Computed formation energy and elastic constant C44 across crystals that contain tungsten

The table lists formation energy and elastic constant C44 for 11 crystals that contain tungsten, all calculated with MACE-MPA-0 in MACE.

| crystal | formation energy (eV/atom) | C44 (GPa) |
|---|---|---|
| WMoN2 (R3) | -0.30 | 215 |
| WMo3N4 (P-6m2) | -0.37 | 195 |
| HfWMoC2 (R3m) | -0.25 | 80 |
| TiNi2W (P4/mmm) | -0.09 | 93 |
| TiWSi4 (P4/nmm) | -0.38 | 134 |
| Zn12WMo (R-3m) | 0.00 | 56 |
| LiRu2W (Heusler) | -0.06 | 97 |
| Zr2TaAlW4 (P4/mmm) | 0.19 | 51 |
| CrW2MoN4 (P-3m1) | -0.35 | 183 |
| TaNiWMo (F-43m) | 0.05 | 78 |
| CoNiWSi6 (P3m1) | -0.21 | 86 |

Range of formation energy: from -0.38 eV/atom for TiWSi4 up to 0.19 eV/atom for Zr2TaAlW4. Where the formation energy is higher, the elastic constant C44 tends to be lower.

WMoN2 goes against this: its formation energy is higher than that of TiWSi4 (-0.30 eV/atom against -0.38 eV/atom), yet its elastic constant C44 of 215 GPa is higher than the 134 GPa of TiWSi4. For the 3 entries that contain nitrogen, the mean formation energy comes to -0.34 eV/atom, against -0.09 eV/atom for the others.